# Gallium-doped crystals that contain germanium: change in volume per atom and distance to the site's neighbours

This brief covers 9 gallium-doped crystals that contain germanium. Their change in volume per atom and distance to the site's neighbours, as listed in the table, were calculated with GFN1-xTB in tblite.

| crystal | crystal structure | defect | change in volume (%) | mean distance to neighbours (Å) |
|---|---|---|---|---|
| Si2GeN4 | Cc | Ga-doped, cell of 28 atoms | 1.0 | 1.97 |
| GeC | P3m1 | Ga-doped, cell of 30 atoms | 0.6 | 2.07 |
| SiGeSn2 | R3m | Ga-doped, cell of 28 atoms | −0.8 | 2.47 |
| SiGe3Sn4 | P3m1 | Ga-doped, cell of 32 atoms | −0.9 | 2.50 |
| SiGe | R3m | Ga-doped, +2.4% biaxial strain in the (0001) plane, cell of 32 atoms | 0.4 | 2.53 |
| SiGe4 | R-3m | Ga-doped, cell of 30 atoms | 0.4 | 2.53 |
| Si3Ge5Sn2 | R3m | Ga-doped, cell of 30 atoms | 0.6 | 2.54 |
| Ge | P6_3/mmc | Ga-doped, cell of 36 atoms | 0.5 | 2.55 |
| SiGe2 | P3m1 | Ga-doped, +4.5% biaxial strain in the (0001) plane, cell of 24 atoms | 0.8 | 2.56 |

Of all entries, the distance to the site's neighbours is largest for Ga-doped SiGe2, at 2.56 Å, and smallest for Ga-doped Si2GeN4, at 1.97 Å. Comparing distance to the site's neighbours with change in volume per atom across the table reveals no clear trend.